The electron affinity and minimum direct gap of 8 films with (100) faces were calculated with PBEsol in VASP, and the results are collected in the following table.

```
crystal        crystal structure                     film  electron affinity (eV)  minimum direct gap (eV)
ZrSe2(100)                P2_1/c                   12.8 Å                    5.21                    0.312
CdO(100)                P4_2/mnm                    6.1 Å                    4.89                    0.513
MgZn3O4(100)                   –  11 Å, Mg at the surface                    3.89                    1.352
SnO2(100)               P4_2/mnm                   11.9 Å                    6.61                    1.438
Al4GaAs5(100)               Imm2                    4.0 Å                    3.75                    1.825
HfSiO4(100)               Pmn2_1                    6.0 Å                    3.22                    3.930
Al2O3(100)                     –  12 Å, Al at the surface                    2.58                    4.507
SiO2(100)                 rutile                   18.9 Å                    3.88                    4.649
```

The minimum direct gap and the electron affinity tend to move in opposite directions: where the minimum direct gap is larger, the electron affinity is usually smaller. SnO2(100) and CdO(100) go against this tendency. SnO2(100) has the larger minimum direct gap (1.438 eV against 0.513 eV), yet its electron affinity is larger: 6.61 eV against 4.89 eV. Of all the crystals in the table, SnO2(100) has the largest electron affinity, 6.61 eV, and Al2O3(100) the smallest, 2.58 eV.